The table below lists the surface energy and mean nearest-neighbour distance of 9 films with (10-10) faces. All values were calculated with PET-OMat-S using UPET 0.3.1.

| crystal | crystal structure | film | surface energy (J/m²) | mean nearest-neighbour distance (Å) |
|---|---|---|---|---|
| ScInS3(10-10) | P6_3/mmc | 3.6 Å | 0.4 | 2.5270 |
| InAs(10-10) | wurtzite | 11.1 Å | 0.4 | 2.6486 |
| AlP(10-10) | NiAs type | 18.6 Å | 0.9 | 2.5007 |
| SiGe5C6(10-10) | P31m | 9.5 Å | 1.1 | 1.7442 |
| AlNi(10-10) | R-3m | 3.9 Å | 1.5 | 2.3971 |
| CoPt(10-10) | R-3m | 3.9 Å | 1.9 | 2.4696 |
| Ni3Mo2P(10-10) | P6_3/mmc | 8.1 Å | 2.3 | 2.3853 |
| TiCrC2(10-10) | R-3m | 5.1 Å | 2.7 | 1.9115 |
| TiTa2C3(10-10) | P-3m1 | 5.4 Å | 3.4 | 2.0253 |

Of all the crystals listed, InAs(10-10) has the largest mean nearest-neighbour distance, at 2.6486 Å. The smallest mean nearest-neighbour distance belongs to SiGe5C6(10-10), at 1.7442 Å. Crystals with a higher surface energy tend to have a smaller mean nearest-neighbour distance. Ni3Mo2P(10-10) and SiGe5C6(10-10) are one example that goes against this tendency. Ni3Mo2P(10-10) has the higher surface energy (2.3 J/m² against 1.1 J/m²), but its mean nearest-neighbour distance is larger: 2.3853 Å against 1.7442 Å.